Below are density of states near the Fermi level and Fermi velocity of 12 crystals of two elements. None of the values is measured. They were computed in FLEUR with LDA. These calculations start from structures relaxed with r2SCAN. The mean atomic mass is not a calculated result. It follows from the formula.

<table>
<tr><th>crystal</th><th>structure</th><th>DOS within 0.2 eV of the Fermi level (states/eV per atom)</th><th>mean atomic mass (u)</th><th>mean Fermi velocity (×10⁵ m/s)</th></tr>
<tr><td>MgAu2</td><td>I4/mmm</td><td>0.31</td><td>139.41</td><td>11.009</td></tr>
<tr><td>SiSn</td><td>I-4m2</td><td>0.42</td><td>73.40</td><td>12.163</td></tr>
<tr><td>PdTe2</td><td>CdI2 type</td><td>0.49</td><td>120.54</td><td>6.387</td></tr>
<tr><td>HfBe2</td><td>P6/mmm</td><td>0.56</td><td>65.50</td><td>4.766</td></tr>
<tr><td>TiSi</td><td>Cmmm</td><td>0.59</td><td>37.98</td><td>4.332</td></tr>
<tr><td>TiCu</td><td>P4/nmm</td><td>0.62</td><td>55.71</td><td>3.852</td></tr>
<tr><td>ZrRh</td><td>CsCl type</td><td>0.92</td><td>97.07</td><td>5.503</td></tr>
<tr><td>TaCo3</td><td>Cu3Au type</td><td>1.03</td><td>89.44</td><td>2.482</td></tr>
<tr><td>TiRh</td><td>CsCl type</td><td>1.44</td><td>75.39</td><td>3.499</td></tr>
<tr><td>PtRh</td><td>R-3m</td><td>1.70</td><td>149.00</td><td>4.230</td></tr>
<tr><td>YSe</td><td>wurtzite</td><td>1.82</td><td>83.94</td><td>1.624</td></tr>
<tr><td>PdPt</td><td>R-3m</td><td>1.91</td><td>150.75</td><td>3.385</td></tr>
</table>

No crystal here exceeds PdPt in density of states near the Fermi level, at 1.91 states/eV per atom. None falls below MgAu2, at 0.31 states/eV per atom. The density of states near the Fermi level and the Fermi velocity tend to move in opposite directions. Crystals with a higher density of states near the Fermi level mostly have a lower Fermi velocity. ZrRh goes against this trend. Its density of states near the Fermi level is higher than that of TiSi, 0.92 states/eV per atom against 0.59 states/eV per atom. Yet its Fermi velocity is higher, 5.503 ×10⁵ m/s against 4.332 ×10⁵ m/s. Another departure involves PtRh and TaCo3. With 1.70 states/eV per atom, PtRh exceeds the 1.03 states/eV per atom of TaCo3 in density of states near the Fermi level. The Fermi velocity of PtRh still does not follow. At 4.230 ×10⁵ m/s, it is higher than the 2.482 ×10⁵ m/s of TaCo3.